The table lists the Debye temperature, minimum optical phonon frequency, longitudinal speed of sound and shear modulus of 21 crystals that contain oxygen, all calculated with PET-OMat-S in UPET.

```
crystal              elastic Debye temperature (K)  min. optical phonon at Γ (cm⁻¹)  longitudinal speed of sound (km/s)  shear modulus (GPa)
Na4VO4 (I-4)                                   353                            123.8                               5.138                   16
Li2PtP2O7 (Imma)                               356                             71.3                               4.146                   26
MgCo3O4 (Amm2)                                 365                             62.4                               5.941                   28
LiFeAsO4 (Pnma)                                446                             44.5                               5.608                   38
HfVCu2O4 (P4/mmm)                              338                            -83.9                               5.414                   40
Cu2SO (R-3m)                                   385                           -155.8                               5.515                   42
TiAlBi2O6 (R3)                                 335                             66.4                               4.555                   43
La2ScFeO6 (R-3)                                428                             33.3                               5.800                   56
LiCo2O4 (spinel)                               540                            133.6                               6.418                   56
Ca3FeCu2O6 (P4/mmm)                            514                             73.7                               6.455                   58
MoSnO4 (I4_1md)                                497                            123.9                               6.827                   74
NaNbSO2 (P4/mmm)                               585                           -211.6                               7.798                   74
NbVO4 (I4_1md)                                 581                             70.8                               7.746                   77
Li2ZrWO6 (R3)                                  555                            156.3                               6.341                   81
TiV2WO8 (C2/m)                                 594                             38.8                               7.451                   91
HfVO4 (Pc)                                     529                            121.3                               6.613                   92
TiNbCr2O8 (Cmmm)                               667                           -150.4                               8.303                   94
NbAlPb2O6 (P4/mmm)                             481                            -79.2                               5.973                   95
MgAl4CoO8 (F-43m)                              769                            209.8                               8.943                   95
CrW2O9 (P4/mmm)                                598                           -235.2                               7.294                  107
HfGeO4 (Cmmm)                                  549                            113.2                               6.700                  107
```

The calculated minimum optical phonon frequency was highest for MgAl4CoO8 (209.8 cm⁻¹) and lowest for CrW2O9 (-235.2 cm⁻¹). No clear relation between the Debye temperature and the minimum optical phonon frequency was seen in this table. For NaNbSO2 the Debye temperature was 585 K and the minimum optical phonon frequency -211.6 cm⁻¹. For NbVO4 the Debye temperature was almost the same, 581 K, while the minimum optical phonon frequency was clearly different, 70.8 cm⁻¹. Splitting the table into the 4 crystals that contain niobium and the rest gave mean minimum optical phonon frequencies of -92.6 cm⁻¹ and 52.8 cm⁻¹. The phonon frequencies below included negative values. By convention these represented imaginary frequencies, and they marked the structure as not stable in this form. Not all of the crystals here are known to be makeable. Calculations of this kind did not decide this, and some exist only on paper.